For each of 13 aluminium vacancies in crystals that contain nitrogen, the outward shift of the neighbours, defect formation energy and maximum shift of a host atom were calculated with PET-OMat-S, using UPET, and are entered in the table.

```json
[
  {"crystal": "AlGa2As2N", "crystal structure": "Pm", "defect": "Al vacancy (next to 4 As), cell of 23 atoms", "mean outward shift of neighbours (Å)": -0.262, "defect formation energy (eV)": 2.497, "max. shift of a host atom (Å)": 0.37},
  {"crystal": "Zr2AlN", "crystal structure": "P6_3/mmc", "defect": "Al vacancy, cell of 31 atoms", "mean outward shift of neighbours (Å)": -0.013, "defect formation energy (eV)": 2.570, "max. shift of a host atom (Å)": 0.06},
  {"crystal": "Ti4Al2CN", "crystal structure": "P-3m1", "defect": "Al vacancy, cell of 31 atoms", "mean outward shift of neighbours (Å)": -0.004, "defect formation energy (eV)": 2.652, "max. shift of a host atom (Å)": 0.04},
  {"crystal": "Al2B3N5", "crystal structure": "Cm", "defect": "Al vacancy (site 2 of 2), cell of 29 atoms", "mean outward shift of neighbours (Å)": 0.056, "defect formation energy (eV)": 6.770, "max. shift of a host atom (Å)": 0.18},
  {"crystal": "Al4In2PN5", "crystal structure": "P3m1", "defect": "Al vacancy (site 4 of 4), cell of 35 atoms", "mean outward shift of neighbours (Å)": 0.127, "defect formation energy (eV)": 1.973, "max. shift of a host atom (Å)": 0.69},
  {"crystal": "AlN", "crystal structure": "wurtzite", "defect": "Al vacancy, −1.5% biaxial strain in the (0001) plane, cell of 35 atoms", "mean outward shift of neighbours (Å)": 0.153, "defect formation energy (eV)": 6.629, "max. shift of a host atom (Å)": 0.18},
  {"crystal": "Al3BN4", "crystal structure": "P-42m", "defect": "Al vacancy (site 2 of 2), +2.4% biaxial strain in the (001) plane, cell of 31 atoms", "mean outward shift of neighbours (Å)": 0.175, "defect formation energy (eV)": 7.650, "max. shift of a host atom (Å)": 0.20},
  {"crystal": "Al2GaN3", "crystal structure": "P3m1", "defect": "Al vacancy (site 1 of 4), cell of 47 atoms", "mean outward shift of neighbours (Å)": 0.214, "defect formation energy (eV)": 8.429, "max. shift of a host atom (Å)": 0.22},
  {"crystal": "ScAl3Ga2N6", "crystal structure": "Cm", "defect": "Al vacancy (site 1 of 3), cell of 35 atoms", "mean outward shift of neighbours (Å)": 0.224, "defect formation energy (eV)": 9.137, "max. shift of a host atom (Å)": 0.24},
  {"crystal": "ScAl5N6", "crystal structure": "R3", "defect": "Al vacancy (site 2 of 3), cell of 23 atoms", "mean outward shift of neighbours (Å)": 0.297, "defect formation energy (eV)": 9.021, "max. shift of a host atom (Å)": 0.35},
  {"crystal": "Al2Ga3InN6", "crystal structure": "P3m1", "defect": "Al vacancy (site 1 of 2), cell of 35 atoms", "mean outward shift of neighbours (Å)": 0.328, "defect formation energy (eV)": 8.393, "max. shift of a host atom (Å)": 0.38},
  {"crystal": "Sc2Al3In3N8", "crystal structure": "Cmm2", "defect": "Al vacancy (site 2 of 2), cell of 31 atoms", "mean outward shift of neighbours (Å)": 0.477, "defect formation energy (eV)": 8.752, "max. shift of a host atom (Å)": 0.50},
  {"crystal": "ScAlGaN3", "crystal structure": "P3m1", "defect": "Al vacancy (site 2 of 2), cell of 35 atoms", "mean outward shift of neighbours (Å)": 1.308, "defect formation energy (eV)": 7.317, "max. shift of a host atom (Å)": 1.64}
]
```

There is a general tendency here for a higher defect formation energy to go with a larger outward shift of the neighbours. Against the trend, the Al vacancy in ScAl3Ga2N6 has an outward shift of the neighbours of 0.224 Å, smaller than the 1.308 Å of the Al vacancy in ScAlGaN3, even though its defect formation energy of 9.137 eV is higher than the 7.317 eV of the Al vacancy in ScAlGaN3.

The Al vacancy in Zr2AlN and the Al vacancy in Al4In2PN5 also go against the trend. The Al vacancy in Zr2AlN has the higher defect formation energy (2.570 eV against 1.973 eV), yet its outward shift of the neighbours is smaller (-0.013 Å against 0.127 Å). For the 4 entries that contain scandium, the mean defect formation energy comes to 8.557 eV, against 5.285 eV for the others.

The defect energies are for neutral defects, with atoms exchanged with the pure elements.